The table below lists the volume per atom, band gap, density and formation energy of 6 crystals that contain nitrogen, all calculated with LDA in CP2K 2026.2.

```
crystal	structure	volume per atom (Å³)	band gap (eV)	density (g/cm³)	formation energy (eV/atom)
YSc4N5	R-3m	11.473	0.00	4.9	-2.3261
Ga2PN	R3m	15.289	0.00	5.0	-0.3399
Y2Sc3N5	C2/m	12.129	0.00	5.2	-2.2554
AlGa5N6	P31m	11.042	2.37	5.8	-0.9692
Ga3BSb3N	Cm	21.028	0.00	5.9	0.0924
Ga3Sb3As2N4	P3m1	18.238	0.00	5.9	0.2227
```

As a rule, density and formation energy move together in this table. A higher density tends to come with a higher formation energy, though not in every case. An exception appears with Y2Sc3N5 and Ga2PN. Although Y2Sc3N5 has the higher density (5.2 g/cm³ against 5.0 g/cm³), its formation energy of -2.2554 eV/atom is lower than the -0.3399 eV/atom of Ga2PN.